Below are the band gap and formation energy of 8 crystals of space group Pca2_1. None of these numbers are measured. They come from PBEsol calculations done in GPAW 26.7.0.

| crystal | band gap (eV) | formation energy (eV/atom) |
|---|---|---|
| LiGaS2 | 2.15 | -0.9472 |
| ZrO2 | 3.84 | -3.5372 |
| ZrS2 | 0.82 | -1.5545 |
| PdPtSe4 | 0.00 | -0.2638 |
| ZrSe2 | 0.47 | -1.2472 |
| BeSiN2 | 4.35 | -1.1909 |
| MnTeS | 0.00 | -0.3062 |
| PdTeS | 0.00 | -0.2935 |

The band gap decreases step by step along ZrO2 3.84 eV, ZrS2 0.82 eV, ZrSe2 0.47 eV, where one element goes down the group. On the whole, the band gap goes down as the formation energy goes up: where the formation energy is higher, the band gap is usually smaller. LiGaS2 goes against this. Its formation energy is higher than that of ZrSe2 (-0.9472 eV/atom against -1.2472 eV/atom), yet its band gap is larger (2.15 eV against 0.47 eV).